### Crystals of space group Pnna that contain oxygen: lattice parameter c, band gap and lattice parameter b

This table gathers calculated lattice parameter c, band gap and lattice parameter b for 6 crystals of space group Pnna that contain oxygen. The calculations were done in the unnamed plane-wave code with PBE.

| crystal | c (Å) | band gap (eV) | b (Å) |
|---|---|---|---|
| NbAsO4 | 5.09 | 2.5 | 11.87 |
| NbBiO4 | 5.08 | 3.1 | 11.81 |
| TaAsO4 | 5.07 | 2.8 | 11.85 |
| NbSbO4 | 5.05 | 2.6 | 11.97 |
| TaSbO4 | 5.02 | 3.1 | 11.99 |
| SbAsO4 | 4.89 | 1.9 | 11.83 |

The lattice parameter c spans from 4.89 Å for SbAsO4 to 5.09 Å for NbAsO4. The lattice parameter b does not follow the lattice parameter c in any obvious direction for this set. Along NbAsO4 5.09 Å, NbSbO4 5.05 Å, NbBiO4 5.08 Å, where a single element moves down its group, the lattice parameter c follows no steady direction. Band gaps calculated with PBE are usually smaller than measured ones.